**Calculated density, basal-plane Drude plasma energy and lattice parameter a of crystals of space group P4/nmm that contain copper**

The density, basal-plane Drude plasma energy and lattice parameter a given here for 13 crystals of space group P4/nmm that contain copper are calculated values (PBEsol, VASP 6.6.1).

```
crystal  density (g/cm³)  basal-plane Drude plasma energy (eV)   a (Å)
TiCu                 6.7                                  4.64  3.0766
TiCuW               11.4                                  4.92  3.1313
TiCuMo               8.1                                  4.95  3.1200
CuW                 14.8                                  5.12  3.1770
CuMo                 9.7                                  5.25  3.1553
ZrCu                 7.6                                  5.28  3.2588
NiCu                 9.4                                  5.63  2.4785
TiNbCu               7.5                                  5.72  3.1862
TiTaCu              10.7                                  5.94  3.1840
Cu2Ag                9.5                                  7.85  3.5950
Cu2Sn                8.8                                  8.40  3.8646
InCu2                8.8                                  9.56  3.7757
AlCu2                6.5                                  9.76  3.5925
```

With 9.76 eV, the basal-plane Drude plasma energy of AlCu2 is the highest in the set. With 4.64 eV, that of TiCu is the lowest. In general, the basal-plane Drude plasma energy is higher where the lattice parameter a is larger. Compared with NiCu, TiCuW has a larger lattice parameter a (3.1313 Å against 2.4785 Å) and nevertheless a lower basal-plane Drude plasma energy (4.92 eV against 5.63 eV).